Band gap and density for a set of crystals of space group Imm2 that contain selenium

Using VASP 6.6.1 with PBE, we calculated the band gap and density of 10 crystals of space group Imm2 that contain selenium. Here are the numbers.

| crystal | band gap (eV) | density (g/cm³) |
|---|---|---|
| Na2BiSbSeS3 | 0.361 | 4.760 |
| Zn5Te2SeS2 | 0.959 | 4.942 |
| TiSnAs2Se2 | 0.000 | 5.860 |
| Ge5Se2S3 | 0.639 | 4.729 |
| SnBi2Se2S | 0.000 | 7.325 |
| Cd5TeSeS3 | 0.449 | 5.006 |
| PtSnSe2S2 | 0.478 | 6.009 |
| BiSbTe2Se | 0.000 | 7.031 |
| In2Se3 | 0.218 | 4.965 |
| Sc2GeSe3S | 0.488 | 4.418 |

As a rule of thumb for this table, the larger the band gap, the lower the density, although the trend is not strict. For PtSnSe2S2 against In2Se3 it works the other way: the larger band gap belongs to PtSnSe2S2 (0.478 eV against 0.218 eV), but the density of PtSnSe2S2 is higher (6.009 g/cm³ against 4.965 g/cm³). The density is highest for SnBi2Se2S (7.325 g/cm³) and lowest for Sc2GeSe3S (4.418 g/cm³). On average, the density is 6.398 g/cm³ for the 3 crystals that contain tin and 5.122 g/cm³ for all others.

Keep in mind that PBE usually gives band gaps smaller than those measured. The densities may be slightly low, since PBE usually gives volumes slightly larger than measured.